We calculate the mean nearest-neighbour distance and formation energy of 8 crystals that contain tin with r2SCAN, using VASP, and collect the results in the table below.

\begin{tabular}{lrr}
\hline
crystal & mean nearest-neighbour distance (Å) & formation energy (eV/atom) \\
\hline
Ca3SnSe4 (Pm-3m) & 2.98 & -1.846 \\
MgSnS2 (Pmmm) & 2.68 & -0.961 \\
Zr5SiSn3 (P6\_3/mcm) & 2.85 & -0.778 \\
Mg2PtSn (P6\_3/mmc) & 2.71 & -0.605 \\
NiAuSn2 (P3m1) & 2.62 & -0.192 \\
CaSnN2 (R-3m) & 2.05 & -0.004 \\
Ge7Sn5 (R3) & 2.55 & 0.054 \\
Si8SnC (R3m) & 2.25 & 0.296 \\
\hline
\end{tabular}

Most crystals that have a larger mean nearest-neighbour distance show a lower formation energy. Compare Zr5SiSn3 with MgSnS2: Zr5SiSn3 has the larger mean nearest-neighbour distance, 2.85 Å against 2.68 Å, while its formation energy of -0.778 eV/atom is higher than the -0.961 eV/atom of MgSnS2.